The table below lists the elastic constant C11, minimum optical phonon frequency and bulk modulus of 14 crystals of three elements, all calculated with PBEsol in GPAW.

\begin{tabular}{lrrr}
\hline
crystal & C11 (GPa) & min. optical phonon at Γ (cm⁻¹) & bulk modulus (GPa) \\
\hline
K4SnS4 (P-43m) & 35.1 & 47 & 19.41 \\
RbBiTe2 (R-3m) & 49.9 & 55 & 27.66 \\
SrMgSi (P4/nmm) & 94.6 & 99 & 45.25 \\
CdPbAs2 (I-42d) & 65.6 & 35 & 50.07 \\
CuPdSb2 (P-3m1) & 140.2 & 94 & 105.06 \\
CoNiSn2 (P4/mmm) & 178.2 & 68 & 138.76 \\
Ge2PbC3 (P3m1) & 302.3 & 79 & 149.26 \\
GeCO4 (F-43m) & 180.4 & -261 & 161.09 \\
YScN2 (P4/mmm) & 375.2 & -134 & 187.72 \\
Ta2Al3Ir (P6\_3/mmc) & 334.8 & 54 & 198.90 \\
GaFe2Co3 (P4/mmm) & 281.3 & 146 & 208.44 \\
NbCoSi (half-Heusler) & 364.6 & 293 & 209.44 \\
TiAlRu2 (Heusler) & 356.8 & 190 & 228.05 \\
Ru2SiGe (P4/mmm) & 482.1 & 119 & 256.38 \\
\hline
\end{tabular}

In this set, Ru2SiGe has the highest bulk modulus, 256.38 GPa, and K4SnS4 the lowest, 19.41 GPa. There is a general tendency for the elastic constant C11 to be higher when the bulk modulus is higher, but it is a tendency, not a strict rule. Compare GaFe2Co3 with YScN2. Although GaFe2Co3 has the higher bulk modulus, 208.44 GPa against 187.72 GPa, its elastic constant C11 of 281.3 GPa is lower than that of YScN2, 375.2 GPa.

In the phonon table, a negative frequency is how an imaginary frequency is reported. An imaginary mode tells you that the structure is not stable in this form.